Shown below are 13 copper vacancies with their maximum shift of a host atom, defect formation energy and density of states near the Fermi level. All values were calculated with PBEsol using VASP 6.6.1.

```
crystal,crystal structure,defect,max. shift of a host atom (Å),defect formation energy (eV),DOS within 0.4 eV of the Fermi level (states/eV per atom)
AlCu2Ag2,I4mm,"Cu vacancy (8-fold site), cell of 24 atoms",0.26,0.534,0.27
ZnCu6Ge,P-6m2,"Cu vacancy (site 1 of 2), cell of 23 atoms",0.06,0.731,0.31
Al4CoCu,P4/mmm,"Cu vacancy, cell of 23 atoms",0.09,0.780,0.46
Al2Cu,Cmmm,"Cu vacancy, cell of 35 atoms",0.08,0.822,0.36
Mg3CdCu8,P-4m2,"Cu vacancy (site 1 of 2), cell of 23 atoms",0.04,1.114,0.37
AlGaCu,half-Heusler,"Cu vacancy, cell of 23 atoms",0.11,1.122,0.31
Al4CuRu,I422,"Cu vacancy, cell of 23 atoms",0.06,1.166,0.51
MgCu4Sn,F-43m,"Cu vacancy, cell of 23 atoms",0.05,1.185,0.29
Al3Cu3AgPt5,P2/m,"Cu vacancy (next to 4 Al and 8 Pt), cell of 23 atoms",0.12,1.195,0.24
ZnNiCu2,P4/mmm,"Cu vacancy, −1.6% biaxial strain in the (001) plane, cell of 31 atoms",0.07,1.210,0.31
AlCuPt2,P4/mmm,"Cu vacancy, cell of 31 atoms",0.06,1.383,0.25
Ba2LaTaCu2O8,P4/mmm,"Cu vacancy, cell of 27 atoms",0.17,1.577,0.27
Ti2AlCu,Pmmm,"Cu vacancy, cell of 31 atoms",0.12,2.146,0.99
```

Among these crystals, the maximum shift of a host atom is largest for the Cu vacancy in AlCu2Ag2 and smallest for the Cu vacancy in Mg3CdCu8, at 0.26 Å and 0.04 Å respectively. In this table, the maximum shift of a host atom and the density of states near the Fermi level show no clear relation to each other. Each defect is neutral, and its energy is given for exchange of atoms with the pure elements.